Computed density of states near the Fermi level, lattice parameter a and density for crystals of space group Pm-3m that contain indium

Below are 7 crystals of space group Pm-3m that contain indium. The columns give their density of states near the Fermi level, lattice parameter a and density. These values come from PBE calculations in GPAW. The mean atomic mass is a property of the formula. The calculations do not produce it.

| crystal | DOS within 0.2 eV of the Fermi level (states/eV per atom) | a (Å) | mean atomic mass (u) | density (g/cm³) |
|---|---|---|---|---|
| Ti3InC | 0.698 | 4.2448 | 54.1 | 5.87 |
| Sc3InB | 0.939 | 4.6822 | 52.1 | 4.21 |
| Mn3InC | 1.081 | 3.9442 | 58.3 | 7.89 |
| In | 0.567 | 3.0718 | 114.8 | 6.58 |
| Co3InN | 0.581 | 3.8528 | 61.1 | 8.87 |
| Cr3InN | 1.163 | 3.9213 | 57.0 | 7.84 |
| Sc3InN | 0.490 | 4.4637 | 52.7 | 4.92 |

The lattice parameter a ranges from 3.0718 Å to 4.6822 Å. The low end is In. The high end is Sc3InB. The lattice parameter a mostly falls as the mean atomic mass grows. A few crystals may break this pattern. An exception: Mn3InC has a mean atomic mass of 58.3 u, above the 57.0 u of Cr3InN. Its lattice parameter a, 3.9442 Å, is larger than the 3.9213 Å of Cr3InN.